## Elastic constant C33 and minimum optical phonon frequency of crystals of space group R3m

Here we have 14 crystals of space group R3m. For each one, the elastic constant C33 and minimum optical phonon frequency were calculated with PET-OMat-S in UPET 0.3.1.

| crystal | C33 (GPa) | min. optical phonon at Γ (cm⁻¹) |
|---|---|---|
| HfTiGe | 171 | 153.5 |
| TaWSiC | 292 | 127.4 |
| Al2CoCu | 238 | 101.4 |
| Y2Ni2SiTe | 128 | 99.1 |
| Ti2NbMoC4 | 472 | 82.3 |
| SrMgTeSe | 74 | 82.0 |
| ScIn3B3 | 135 | 76.3 |
| ZnIrP2 | 119 | 49.5 |
| Zn2NiAuGe2 | 123 | 45.3 |
| MgZn4Se4S | 105 | 34.9 |
| Si4Ge5Pb | 100 | 30.5 |
| Si3GeSn4 | 89 | 23.2 |
| LiInTe2 | 25 | 20.9 |
| Cd5Hg3Se4S4 | 78 | 15.7 |

HfTiGe has the highest minimum optical phonon frequency here, 153.5 cm⁻¹. Cd5Hg3Se4S4 has the lowest, 15.7 cm⁻¹. Now compare the elastic constant C33 with the minimum optical phonon frequency. Crystals whose elastic constant C33 is higher mostly have a higher minimum optical phonon frequency too. This is a tendency, not a strict rule. Not every pair follows this. For MgZn4Se4S, the elastic constant C33 is 105 GPa, above the 74 GPa of SrMgTeSe. But the minimum optical phonon frequency of MgZn4Se4S is 34.9 cm⁻¹, which is lower than the 82.0 cm⁻¹ of SrMgTeSe.